## Minimum direct gaps in crystals that contain oxygen

Listed below are 9 crystals that contain oxygen with their minimum direct gaps, as computed with PBEsol in VASP. The crystal structures were relaxed beforehand with LDA, a different method from the one used for these values. The mean atomic mass is not a result of the calculations. It follows from the chemical formula.

<table>
<tr><th>crystal</th><th>structure</th><th>mean atomic mass (u)</th><th>minimum direct gap (eV)</th></tr>
<tr><td>La2GaBO6</td><td>Fm-3m</td><td>45</td><td>3.24</td></tr>
<tr><td>SiGeO4</td><td>Pmn2_1</td><td>27</td><td>3.26</td></tr>
<tr><td>Ta2O5</td><td>I4/mmm</td><td>63</td><td>1.61</td></tr>
<tr><td>TaAlO4</td><td>Pc</td><td>45</td><td>3.28</td></tr>
<tr><td>ScAlGaInO6</td><td>R3</td><td>35</td><td>3.33</td></tr>
<tr><td>YTaO4</td><td>P2/c</td><td>56</td><td>4.46</td></tr>
<tr><td>Y2Pt2O7</td><td>Fd-3m</td><td>62</td><td>1.92</td></tr>
<tr><td>TiO2</td><td>rutile</td><td>27</td><td>1.86</td></tr>
<tr><td>La2ScGaO6</td><td>R-3</td><td>49</td><td>4.44</td></tr>
</table>

The minimum direct gap is largest for YTaO4, at 4.46 eV, and smallest for Ta2O5, at 1.61 eV. Among the crystals listed, the mean atomic mass gives no clear indication of the minimum direct gap. Averaged over the 3 crystals that contain gallium, the minimum direct gap is 3.67 eV. Over the other crystals it is 2.73 eV.